Calculations with PBEsol, performed in VASP, provide the surface energy and work function of the 9 films with (100) faces gathered in the following table.

```
crystal        crystal structure    film  surface energy (J/m²)  work function (eV)
CoCu4(100)                  C2/m   3.7 Å                    2.0               4.837
Ir2RuSi6(100)             I4/mmm   5.9 Å                    1.4               4.812
MoP2(100)                   C2/m  14.7 Å                    1.7               4.647
NiCu2(100)                  Immm   6.2 Å                    2.2               4.624
AgAuSn(100)                 I4mm   5.5 Å                    0.8               4.371
Al3Co2(100)                 C2/m   3.7 Å                    1.5               3.991
LiMnAs(100)               P4/nmm   3.8 Å                    0.9               3.428
LaSi2(100)              I4_1/amd   4.3 Å                    1.2               3.014
CaN2(100)                 I4/mmm  10.6 Å                    0.6               2.588
```

At one end of the range stands NiCu2(100), with a surface energy of 2.2 J/m², and at the other CaN2(100), with 0.6 J/m². On the whole, the surface energy is higher where the work function is larger, although the trend is not strict. Not every pair follows this pattern. Although Ir2RuSi6(100) has a larger work function than NiCu2(100), 4.812 eV versus 4.624 eV, its surface energy of 1.4 J/m² is lower than that of NiCu2(100), which is 2.2 J/m².